## Crystals with the cubic Laves structure: density of states near the Fermi level and lattice parameter a

Using SIESTA 5.4.2 at the vdW-DF-cx level, we obtained the density of states near the Fermi level and lattice parameter a of 10 crystals with the cubic Laves structure, as listed below.

| crystal | DOS within 0.2 eV of the Fermi level (states/eV per atom) | a (Å) |
|---|---|---|
| ZrTa2 | 1.9 | 7.804 |
| HfZn2 | 1.1 | 7.226 |
| ZrNi2 | 1.0 | 6.887 |
| CaIr2 | 1.0 | 7.512 |
| SrLi2 | 1.0 | 9.146 |
| CaNi2 | 0.9 | 7.059 |
| CaLi2 | 0.9 | 8.746 |
| HfNi2 | 0.6 | 6.852 |
| SrAl2 | 0.5 | 8.225 |
| CaAl2 | 0.5 | 7.972 |

The density of states near the Fermi level and the lattice parameter a do not appear to be related in any systematic way here.